Calculated mean nearest-neighbour distance, Debye temperature and estimated Vickers hardness across crystals of space group Imm2

Calculations with SevenNet-0 in SevenNet supplied the mean nearest-neighbour distance, Debye temperature and estimated Vickers hardness shown here for 9 crystals of space group Imm2.

```
crystal	mean nearest-neighbour distance (Å)	elastic Debye temperature (K)	estimated Vickers hardness (GPa)
GaIn4Sb4As	2.7450	161.88	1.98
Al2In3As5	2.5467	239.45	3.34
Al2In3As4P	2.5165	252.20	3.53
Al2B3Sb5	2.3680	274.69	4.19
AlGaIn3P5	2.4716	304.74	4.34
Al4BSbAs4	2.3374	325.29	4.60
SiGe	2.4068	348.02	4.95
Al4BAs5	2.3310	353.41	5.03
Al3As2P	2.4128	399.53	5.59
```

Ordering the table by estimated Vickers hardness or by Debye temperature gives one and the same sequence.